The formation energy and minimum optical phonon frequency of crystals that contain aluminium

In the following table, 10 crystals that contain aluminium are compared by their formation energy and minimum optical phonon frequency, each value calculated with PET-OMAD-S in UPET.

```
crystal            formation energy (eV/atom)  min. optical phonon at Γ (cm⁻¹)
TaNbAl6 (C2/m)                         −0.365                            124.5
CaLiAlAg (F-43m)                       −0.163                            109.0
Al5P4N (Imm2)                          −0.629                            103.1
ScAl2Sb3 (P-6m2)                       −0.278                             71.0
Al6GaSbN8 (Pm)                         −0.996                             58.9
AlGaSbN (P3m1)                         −0.136                             38.8
Ta2Al12WMo (Pmmm)                      −0.256                           −109.0
TaAl4W (Cmmm)                          −0.040                           −123.8
AlGaPN (P-6m2)                          0.011                           −362.3
AlGaSbN (P-6m2)                         0.729                           −382.9
```

On the whole, a higher minimum optical phonon frequency goes with a lower formation energy in this table. An exception to the tendency is found in CaLiAlAg and Al6GaSbN8, where the minimum optical phonon frequency is higher for CaLiAlAg (109.0 cm⁻¹ versus 58.9 cm⁻¹) while the formation energy of CaLiAlAg is higher (−0.163 eV/atom versus −0.996 eV/atom). With 124.5 cm⁻¹, TaNbAl6 shows the highest minimum optical phonon frequency of the set, whereas AlGaSbN (P-6m2), at −382.9 cm⁻¹, shows the lowest minimum optical phonon frequency. Taken on their own, the 4 crystals that contain gallium give a mean minimum optical phonon frequency of −161.9 cm⁻¹, against 29.1 cm⁻¹ for the rest.

Imaginary phonon frequencies appear in the table with a negative sign. Their presence indicates that the structure, as given, is not a stable form.